Calculated with r2SCAN in the unnamed code, the phonon-limited resistivity at 300 K, Drude plasma energy, electron mean free path at 300 K and formation energy of 15 crystals of the Cu3Au type are listed here.

```
crystal  resistivity from phonons at 300 K (μΩ cm)  Drude plasma energy (eV)  electron mean free path at 300 K (nm)  formation energy (eV/atom)
YPt3                                            14                      5.01                                  11.41                       -1.07
ScPd3                                           11                      4.90                                  15.23                       -0.88
HfIr3                                           11                      6.00                                   9.93                       -0.85
TaIr3                                            8                      5.38                                  21.42                       -0.74
NbIr3                                            8                      5.52                                  20.23                       -0.67
TaRh3                                            8                      5.65                                  13.86                       -0.65
NbRh3                                            9                      5.72                                  13.18                       -0.58
Zr3Al                                           36                      3.75                                   4.33                       -0.32
TaRu3                                           13                      7.97                                   5.01                       -0.20
Cu3Pd                                            3                      7.20                                  32.73                       -0.10
LiAl3                                            5                      8.79                                  18.59                       -0.09
AgPt3                                            9                      6.53                                  11.32                        0.01
CuAg3                                            3                      8.73                                  35.69                        0.09
AgMo3                                           12                      6.75                                   7.02                        0.45
AgW3                                            13                      6.41                                   7.28                        0.59
```

Where the Drude plasma energy is higher, the formation energy is mostly higher too. HfIr3 and Zr3Al go against this tendency. The Drude plasma energy of HfIr3 is 6.00 eV and that of Zr3Al is 3.75 eV, but the formation energy of HfIr3, -0.85 eV/atom, is lower than that of Zr3Al, -0.32 eV/atom. Formation energy values of -0.20 eV/atom for TaRu3 and 0.59 eV/atom for AgW3 give another exception: the formation energy of TaRu3 is lower, although its Drude plasma energy is higher (7.97 eV against 6.41 eV). Split by whether they contain silver, the crystals give mean formation energies of 0.28 eV/atom for the 4 that do and -0.56 eV/atom for the others. AgW3 has the highest formation energy in the table, 0.59 eV/atom. The lowest belongs to YPt3, with -1.07 eV/atom.